The table lists the density, maximum atomic spin moment and formation energy of 8 crystals that contain titanium, as calculated at the PBE level with the unnamed code.

| crystal | density (g/cm³) | max. spin moment of an atom (μB) | formation energy (eV/atom) |
|---|---|---|---|
| Ba2TiMnO6 (P4/mmm) | 6.3 | 2.408 | −2.634 |
| LiTiPbH6 (P4/nmm) | 4.2 | 0.454 | 0.146 |
| Ca3TiP2C (P-6m2) | 2.6 | 0.510 | −0.426 |
| La2ScTiO6 (I4/m) | 6.0 | 0.438 | −3.307 |
| TiCo2SnO6 (R3) | 5.7 | 2.482 | −1.586 |
| KTi2FeO6 (P4/mmm) | 4.1 | 3.836 | −2.070 |
| Y4TiNi3O12 (P-1) | 5.8 | 1.368 | −2.522 |
| TiVO4 (Pc) | 4.3 | 0.742 | −2.661 |

The formation energy ranges from −3.307 eV/atom for La2ScTiO6 to 0.146 eV/atom for LiTiPbH6. The density and the formation energy are found to change in opposite directions in most cases. Not every pair fits. For Y4TiNi3O12 the density is 5.8 g/cm³ and the formation energy is −2.522 eV/atom. For TiVO4 they are 4.3 g/cm³ and −2.661 eV/atom. The formation energy of Y4TiNi3O12 is higher, although its density is higher.